The table below lists the density and lattice parameter a I have calculated so far for 11 crystals with the zinc-blende structure, using optPBE-vdW in VASP 6.6.1. Unlike the other columns, the mean atomic mass needs no calculation beyond the formula.

| crystal | density (g/cm³) | mean atomic mass (u) | a (Å) |
|---|---|---|---|
| HgTe | 7.288 | 164 | 6.69 |
| HgSe | 7.420 | 140 | 6.30 |
| GaSb | 5.230 | 96 | 6.24 |
| HgS | 7.039 | 116 | 6.03 |
| InP | 4.525 | 73 | 5.98 |
| GaAs | 4.987 | 72 | 5.78 |
| BeTe | 4.914 | 68 | 5.69 |
| GaF | 3.205 | 44 | 5.69 |
| GaP | 3.968 | 50 | 5.52 |
| BAs | 5.020 | 43 | 4.84 |
| SiC | 3.150 | 20 | 4.39 |

As far as I can see, the mean atomic mass tends to follow the density: where the density is higher, the mean atomic mass is usually higher too. The trend does not hold for BAs and InP. Although the density of BAs is higher (5.020 g/cm³ compared with 4.525 g/cm³), its mean atomic mass of 43 u is lower than the 73 u of InP. The volume per atom explains why InP is less dense than BAs even with heavier atoms. For InP it is 26.8 Å³, for BAs only 14.2 Å³. Density is the mean atomic mass divided by this volume, so the larger volume of InP decides the comparison.